# Surface energy and ionisation energy of films with (001) faces that contain oxygen

For 7 films with (001) faces that contain oxygen, we calculated the surface energy and ionisation energy with HSE06 as implemented in VASP 6.6.1.

| crystal | crystal structure | film | surface energy (J/m²) | ionisation energy (eV) |
|---|---|---|---|---|
| ZnGeO3(001) | Pnma | 10.0 Å | 1.2 | 8.09 |
| Ta2ZnO6(001) | P4_2/mnm | 13.7 Å | 2.0 | 8.33 |
| SrSnO3(001) | Pnma | 8.6 Å | 1.3 | 6.94 |
| SiO2(001) | rutile | 9.4 Å | 2.9 | 7.91 |
| Mg4VO5(001) | I4/m | 8.5 Å | 1.0 | 2.85 |
| CuWO4(001) | P2/c | 10.0 Å | 0.9 | 8.75 |
| GaBiO3(001) | Pcca | 5.0 Å | 0.9 | 5.93 |

No consistent trend connects the surface energy with the ionisation energy in this table.